The table below lists the Debye temperature and elastic constant C12 of 13 crystals of three elements. All values were calculated with r2SCAN in the unnamed plane-wave code.

| crystal | elastic Debye temperature (K) | C12 (GPa) |
|---|---|---|
| ThLaAg4 (P6/mmm) | 184.89 | 73 |
| Sn4Te3S5 (R3m) | 207.02 | 31 |
| GaInSe3 (P6_3/mmc) | 222.92 | 69 |
| Zn3Te2Se (P3m1) | 243.03 | 36 |
| Cu2AgRh (P4/mmm) | 292.36 | 62 |
| ZrTaGe2 (R-3m) | 337.50 | 77 |
| ThAl8Pd4 (I4/mmm) | 437.80 | 80 |
| LiCo2Sn (Heusler) | 446.15 | 105 |
| LiNbO3 (R-3) | 453.29 | 110 |
| TiAlCu (half-Heusler) | 476.18 | 79 |
| GaInO3 (R-3) | 509.98 | 169 |
| VSiC2 (P3m1) | 780.43 | 124 |
| YB2C2 (P4/mbm) | 828.91 | 215 |

Of the crystals in the table, YB2C2 has the highest elastic constant C12, 215 GPa, and Sn4Te3S5 has the lowest, 31 GPa. When we compare elastic constant C12 and Debye temperature, we find that the two tend to rise together: a higher elastic constant C12 mostly goes with a higher Debye temperature. The trend does not hold for ThLaAg4 and Zn3Te2Se. Although the elastic constant C12 of ThLaAg4 is higher (73 GPa compared with 36 GPa), its Debye temperature of 184.89 K is lower than the 243.03 K of Zn3Te2Se.